# Mean nearest-neighbour distance, elastic constant C13 and elastic constant C11 calculated for crystals that contain silicon

Using LAMMPS with rigid-ion Morse, we computed the mean nearest-neighbour distance, elastic constant C13 and elastic constant C11 of 8 crystals that contain silicon, and the table reports the results. The column for the mean atomic mass is derived from the formula rather than from the calculations.

| crystal | structure | mean nearest-neighbour distance (Å) | C13 (GPa) | C11 (GPa) | mean atomic mass (u) |
|---|---|---|---|---|---|
| SiO2 | P4_12_12 | 1.5900 | -5 | 61 | 20 |
| SiO2 | P3_121 | 1.5931 | 12 | 87 | 20 |
| Mg4SiGeO8 | P3m1 | 1.7793 | 65 | 146 | 23 |
| TiSiO4 | I-4m2 | 1.8430 | 184 | 341 | 23 |
| SiGeO4 | P-42_1m | 1.8376 | 210 | 447 | 27 |
| MgZn3Si2Sn2O12 | R3 | 1.8930 | 66 | 325 | 35 |
| SiGeSn2O8 | P-4m2 | 1.7059 | 88 | 133 | 39 |
| SiGeSn2O8 | I-4m2 | 1.7212 | 128 | 349 | 39 |

Of all entries, SiGeO4 shows the highest elastic constant C11 and SiO2 (P4_12_12) the lowest, at 447 GPa and 61 GPa respectively. The elastic constant C13 and the elastic constant C11 broadly rise together: a higher elastic constant C13 usually goes with a higher elastic constant C11. TiSiO4 runs against this trend. Its elastic constant C13 is higher than that of SiGeSn2O8 (I-4m2) (184 GPa against 128 GPa), yet its elastic constant C11 is lower (341 GPa against 349 GPa). With almost equal elastic constants C13 (65 GPa for Mg4SiGeO8, 66 GPa for MgZn3Si2Sn2O12), the two crystals still differ distinctly in elastic constant C11: 146 GPa against 325 GPa.